Point defects in crystals that contain germanium: outward shift of the neighbours, maximum shift of a host atom and defect formation energy

SevenNet 0.13.0 was used with SevenNet-0 to calculate outward shift of the neighbours, maximum shift of a host atom and defect formation energy. The calculations cover 8 point defects in crystals that contain germanium. The table below gives the results.

| crystal | crystal structure | defect | mean outward shift of neighbours (Å) | max. shift of a host atom (Å) | defect formation energy (eV) |
|---|---|---|---|---|---|
| SiGeSn2O8 | Pm | Sn-on-Ge antisite, cell of 48 atoms | 0.117 | 0.13 | 0.1 |
| SiGe | P-3m1 | Ge-on-Si antisite, cell of 36 atoms | 0.041 | 0.06 | 0.0 |
| Co4Si3Ge | R3 | Si-on-Ge antisite, cell of 32 atoms | -0.025 | 0.05 | -0.9 |
| SiGe3O8 | Immm | O vacancy (site 1 of 3), cell of 35 atoms | -0.026 | 0.20 | 4.7 |
| W2Si3Ge | P2/m | Si-on-Ge antisite, cell of 24 atoms | -0.031 | 0.05 | -0.6 |
| TiGeO4 | Cmmm | Ge-on-Ti antisite, cell of 24 atoms | -0.034 | 0.05 | 4.5 |
| Ge2SiN4 | P2_1/m | Si-on-Ge antisite (site 1 of 2), cell of 28 atoms | -0.083 | 0.09 | -2.4 |
| Ti2SiGe | C2/m | Si-on-Ge antisite, +2.4% biaxial strain in the (001) plane, cell of 36 atoms | -0.114 | 0.69 | -1.3 |

No clear tendency links the maximum shift of a host atom to the outward shift of the neighbours in these data. Each defect is neutral. Its energy is computed for exchange of atoms with the pure elements.